Crystals that contain sulfur, minimum direct gaps

We calculated minimum direct gaps for 12 crystals that contain sulfur with PBEsol, running Quantum ESPRESSO 7.5. The values follow. Before these calculations, all structures had been relaxed with r2SCAN. Unlike the other columns, mean atomic mass is taken from the formula, not calculated.

| crystal | structure | mean atomic mass (u) | minimum direct gap (eV) |
|---|---|---|---|
| Zn3HgSe2S2 | Cm | 77.35 | 0.6 |
| CsCSN | Pnma | 47.75 | 4.3 |
| BeS | zinc blende | 20.54 | 5.5 |
| Ge2Sb2Te3S2 | Cm | 92.86 | 0.3 |
| AlCdS2Cl | P2/m | 47.79 | 1.4 |
| Sc2PbB2S7 | R32 | 45.26 | 2.2 |
| Pb2SeS | R-3m | 131.36 | 0.3 |
| Mg3HgSe2S2 | Cm | 61.95 | 1.2 |
| Zn2CdHgS4 | Cm | 71.50 | 0.7 |
| SiGeSnS6 | Cc | 45.75 | 1.9 |
| LaTa2AlS8 | C2 | 65.36 | 0.9 |
| TiPbSO2 | P4/mmm | 63.83 | 0.2 |

Broadly, minimum direct gap falls as mean atomic mass rises. An exception is Zn3HgSe2S2. Its mean atomic mass, 77.35 u, is higher than that of TiPbSO2, 63.83 u, but its minimum direct gap, 0.6 eV, is larger than the 0.2 eV of TiPbSO2. CsCSN and AlCdS2Cl have nearly the same mean atomic mass, 47.75 u and 47.79 u, but clearly different minimum direct gaps, 4.3 eV and 1.4 eV. The largest minimum direct gap is that of BeS, at 5.5 eV, and the smallest is that of TiPbSO2, at 0.2 eV.